Values of density of states near the Fermi level and longitudinal speed of sound for 8 crystals of space group P4mm. They were calculated in the unnamed code with r2SCAN.

| crystal | DOS within 0.2 eV of the Fermi level (states/eV per atom) | longitudinal speed of sound (km/s) |
|---|---|---|
| Al3CoNiRu | 0.35 | 7.225 |
| ZrHfTi2N4 | 0.38 | 7.762 |
| TaAlCoRu | 0.50 | 5.702 |
| TaAlNiIr | 0.53 | 5.281 |
| PtRhMo2 | 0.60 | 5.431 |
| TaAlNiRu | 0.89 | 5.150 |
| TiTaW2 | 1.11 | 4.508 |
| Cu2PtRh | 1.12 | 4.817 |

The longitudinal speed of sound mostly runs against the density of states near the Fermi level. A higher density of states near the Fermi level tends to mean a lower longitudinal speed of sound. An example that breaks the trend is ZrHfTi2N4, whose density of states near the Fermi level of 0.38 states/eV per atom is higher than the 0.35 states/eV per atom of Al3CoNiRu, but whose longitudinal speed of sound of 7.762 km/s is higher than the 7.225 km/s of Al3CoNiRu. For longitudinal speed of sound, the top value is 7.762 km/s, for ZrHfTi2N4. The bottom value is 4.508 km/s, for TiTaW2. Split the table by whether the crystals contain tantalum. The 4 that do have a mean longitudinal speed of sound of 5.160 km/s. The others average 6.309 km/s.